We calculated the volume per atom, formation energy and net spin moment per atom of 9 crystals that contain cobalt with PBE as implemented in VASP, and the table that follows reports the values obtained.

```
crystal      structure  volume per atom (Å³)  formation energy (eV/atom)  net moment per atom (μB)
Cs2CoP2           Cmcm                 30.98                       -0.36                       0.2
Hf9CoW4       P6_3/mmc                 19.77                       -0.14                       0.0
Lu4CoGe12        Im-3m                 19.06                       -0.28                       0.1
CaCoP           I4_1md                 17.42                       -0.75                       0.1
CoSiSb            Pbca                 17.00                       -0.13                       0.0
ScFeCo2           R-3m                 13.49                       -0.05                       1.1
Y3Fe3Co10C2     P6/mmm                 12.83                       -0.14                       0.8
Y2Fe3Co4C3      P6/mmm                 11.33                       -0.09                       0.5
MnFe2Co9        P4/mmm                 11.12                        0.04                       1.8
```

On the whole, the volume per atom is smaller where the net spin moment per atom is larger, even if not every pair of crystals follows this pattern. One pair that departs from this trend is Cs2CoP2 and CoSiSb. Although the net spin moment per atom of Cs2CoP2 is larger (0.2 μB compared with 0.0 μB), its volume per atom of 30.98 Å³ is larger than the 17.00 Å³ found for CoSiSb. For the 4 crystals that contain iron, the mean net spin moment per atom is 1.1 μB, and for all other crystals in the table it is 0.1 μB. PBE usually gives volumes slightly larger than measured, and so densities slightly too low.